Calculations with PBE+D3(BJ) in the unnamed code yielded the maximum atomic spin moment and mean nearest-neighbour distance of 14 single layers, which are listed below.

```
crystal    max. spin moment of an atom (μB)  mean nearest-neighbour distance (Å)
NiCl2                                   1.5                               2.3890
Ta3VSe8                                 0.7                               2.5413
VBiP2Br2                                0.2                               2.4909
LaNdTe6                                 3.2                               3.1543
LaTbTe6                                 5.8                               3.1377
V4Te6SeS                                0.9                               2.5334
MnS2                                    2.7                               2.3221
LaCeTe6                                 0.5                               3.1666
CoNiO4                                  0.7                               1.8725
TiCl3                                   0.8                               2.4149
FeCoO4                                  1.9                               1.8714
CuCl2                                   0.5                               2.2840
Ti2Br3Cl3                               0.8                               2.4779
Ni2CuI6                                 1.2                               2.6955
```

The maximum atomic spin moment is largest for LaTbTe6 (5.8 μB) and smallest for VBiP2Br2 (0.2 μB). We find no systematic dependence of the mean nearest-neighbour distance on the maximum atomic spin moment among these crystals. Averaged over the 3 crystals that contain lanthanum, the maximum atomic spin moment is 3.2 μB, and over the others 1.1 μB.